For 10 films that contain arsenic the table gives mean nearest-neighbour distance and surface energy. The numbers were calculated with MACE-MPA-0, run in MACE.

| crystal | crystal structure | film | mean nearest-neighbour distance (Å) | surface energy (J/m²) |
|---|---|---|---|---|
| In3Sb2As(11-20) | P3m1 | 6.8 Å | 2.7390 | 0.41 |
| GaIn2SbAs2(100) | Imm2 | 8.6 Å | 2.5766 | 0.44 |
| CdGeAs2(110) | I-42d | 6.3 Å | 2.5075 | 0.46 |
| Al4InSbAs4(010) | Imm2 | 6.2 Å | 2.4978 | 0.55 |
| NiAsP(010) | Pca2_1 | 5.6 Å | 2.2757 | 0.61 |
| AlGa4As4P(100) | Imm2 | 6.0 Å | 2.4071 | 0.63 |
| Al4As3P(010) | Cm | 6.0 Å | 2.3895 | 0.68 |
| ScAsO4(110) | I4_1/amd | 9.7 Å | 1.7894 | 0.73 |
| TaNbAsP(010) | Pc | 9.6 Å | 2.5048 | 1.65 |
| Ru2AsP(010) | Pmc2_1 | 6.5 Å | 2.2792 | 1.73 |

- Looking at mean nearest-neighbour distance, the range runs from 1.7894 Å for ScAsO4(110) up to 2.7390 Å for In3Sb2As(11-20).
- On the whole, the crystals with a larger mean nearest-neighbour distance are the ones with a lower surface energy.
- The trend fails for TaNbAsP(010) and NiAsP(010). TaNbAsP(010) leads in mean nearest-neighbour distance, 2.5048 Å to 2.2757 Å, and yet its surface energy of 1.65 J/m² is higher than the 0.61 J/m² of NiAsP(010).
- The mean nearest-neighbour distance barely separates NiAsP(010) (2.2757 Å) from Ru2AsP(010) (2.2792 Å). The surface energy does: 0.61 J/m² against 1.73 J/m².